Crystals that contain lead, formation energy and density

This entry collects formation energy and density of 9 crystals that contain lead. We calculated everything with PET-OMat-S, using UPET.

```
crystal,structure,formation energy (eV/atom),density (g/cm³)
Sn2Pb6Te3Se5,Pm,-0.470,7.4
HgPtPb4,I422,-0.041,12.4
Pb3SeS2,Immm,-0.551,7.5
La2Al3Pb,Pmm2,-0.449,5.9
In5Fe6Pb,Immm,0.141,8.4
CuPbH3,cubic perovskite,0.356,8.5
GeSn2Pb,I2_12_12_1,0.132,6.1
Si3Sn2Pb3,Cm,0.337,6.2
Lu2Pd2Pb,P4/mbm,-0.842,11.8
```

The formation energy runs from −0.842 eV/atom for Lu2Pd2Pb up to 0.356 eV/atom for CuPbH3. We see no clear connection between density and formation energy for these crystals.